The following table gives band gap and surface energy for 7 films with (11-20) faces. These are calculated values, obtained with the unnamed plane-wave code at the PBEsol level.

```
crystal           crystal structure   film  band gap (eV)  surface energy (J/m²)
ZrHfCN(11-20)                   R3m  8.1 Å           0.00                   3.32
ZrNbN2(11-20)                 P-6m2  4.6 Å           0.00                   2.68
CaCu2S2(11-20)                P-3m1  3.8 Å           1.52                   0.62
BeCdHgSe3(11-20)               P3m1  4.1 Å           2.01                   0.17
AlGaSbP(11-20)                  R3m  8.3 Å           0.86                   0.55
ZrHfTiN3(11-20)                P3m1  9.4 Å           0.00                   2.84
AlGaInP3(11-20)                P3m1  9.9 Å           0.97                   0.79
```

On the whole, crystals with a higher surface energy have a smaller band gap. Compare CaCu2S2(11-20) with AlGaSbP(11-20): surface energy 0.62 J/m² against 0.55 J/m², band gap 1.52 eV against 0.86 eV. Here the higher surface energy comes with a larger band gap, contrary to the tendency. Of the crystals listed, ZrHfCN(11-20) has the highest surface energy (3.32 J/m²) and BeCdHgSe3(11-20) the lowest (0.17 J/m²).